Films with (11-20) faces that contain mercury: calculated surface energy and mean nearest-neighbour distance

Here are the surface energy and mean nearest-neighbour distance I got for 15 films with (11-20) faces that contain mercury. All values were calculated in UPET 0.3.1 with PET-OMat-S.

| crystal | crystal structure | film | surface energy (J/m²) | mean nearest-neighbour distance (Å) |
|---|---|---|---|---|
| HgGeAsN(11-20) | P3m1 | 3.9 Å | 0.23 | 2.0290 |
| Zn3CdHgS5(11-20) | R3m | 3.9 Å | 0.21 | 2.3153 |
| Zn3Hg2S5(11-20) | R3m | 3.9 Å | 0.17 | 2.3316 |
| MgZn2HgS4(11-20) | P3m1 | 9.8 Å | 0.30 | 2.3719 |
| Mg3Hg2SeS4(11-20) | R3m | 6.2 Å | 0.37 | 2.4633 |
| MgHg2S3(11-20) | P3m1 | 8.2 Å | 0.27 | 2.4670 |
| Hg2PBr(11-20) | R3m | 6.5 Å | 0.04 | 2.4772 |
| Cd2HgSeS2(11-20) | P3m1 | 6.4 Å | 0.28 | 2.5380 |
| CdHgSeS(11-20) | R3m | 6.4 Å | 0.24 | 2.5545 |
| InHgPSe(11-20) | R3m | 10.5 Å | 0.32 | 2.5580 |
| HgCdSe2(11-20) | P3m1 | 8.8 Å | 0.16 | 2.6385 |
| Zn2HgTe3(11-20) | P3m1 | 6.6 Å | 0.18 | 2.6671 |
| Mg2Zn2HgTe5(11-20) | R3m | 4.5 Å | 0.18 | 2.6703 |
| InHg(11-20) | R-3m | 7.4 Å | 0.29 | 3.1080 |
| PrHg2(11-20) | P6/mmm | 5.1 Å | 0.67 | 3.2486 |

In this table the surface energy and the mean nearest-neighbour distance showed no clear relation. In terms of surface energy, PrHg2(11-20) was at the top with 0.67 J/m² and Hg2PBr(11-20) at the bottom with 0.04 J/m².